## Table of net spin moment per atom and volume per atom: crystals that contain antimony

Calculated with PBEsol in VASP, the net spin moment per atom and volume per atom of 6 crystals that contain antimony are collected in the table below.

\begin{tabular}{lrrr}
\hline
crystal & structure & net moment per atom (μB) & volume per atom (Å³) \\
\hline
LaCeSb2Te2 & P4mm & 0.1 & 29.03 \\
MnSb4 & C2/m & 0.4 & 25.89 \\
Gd2AuSb4 & P-4m2 & 2.0 & 25.85 \\
DyNiSb & P4\_2/mmc & 1.6 & 21.65 \\
GdY3Ni4Sb4 & P-43m & 0.6 & 20.65 \\
Li2Ni3SbO8 & R-3m & 0.2 & 10.07 \\
\hline
\end{tabular}

The largest volume per atom in the table belongs to LaCeSb2Te2, at 29.03 Å³, and the smallest to Li2Ni3SbO8, at 10.07 Å³. The net spin moment per atom and the volume per atom vary here without an evident connection.